Shear modulus and Debye temperature for a set of crystals of the CsCl type

The shear modulus and Debye temperature given here for 13 crystals of the CsCl type are calculated values, obtained with AM05 in SIESTA.

| crystal | shear modulus (GPa) | elastic Debye temperature (K) |
|---|---|---|
| FeCo | 107 | 525 |
| AlRh | 102 | 497 |
| LuAu | 47 | 216 |
| YAu | 41 | 232 |
| HfCu | 36 | 227 |
| ScAg | 36 | 291 |
| SrHg | 21 | 174 |
| SrTl | 18 | 163 |
| SrMg | 13 | 225 |
| CsCl | 10 | 157 |
| CsAu | 9 | 110 |
| CsBr | 9 | 135 |
| CsI | 7 | 116 |

As a rule, crystals whose shear modulus is higher also have a higher Debye temperature. An exception is formed by LuAu and ScAg: LuAu has the higher shear modulus (47 GPa against 36 GPa), yet its Debye temperature is lower (216 K against 291 K). The Debye temperature decreases at every step of the series CsCl 157 K, CsBr 135 K, CsI 116 K, in which a single element moves down its group.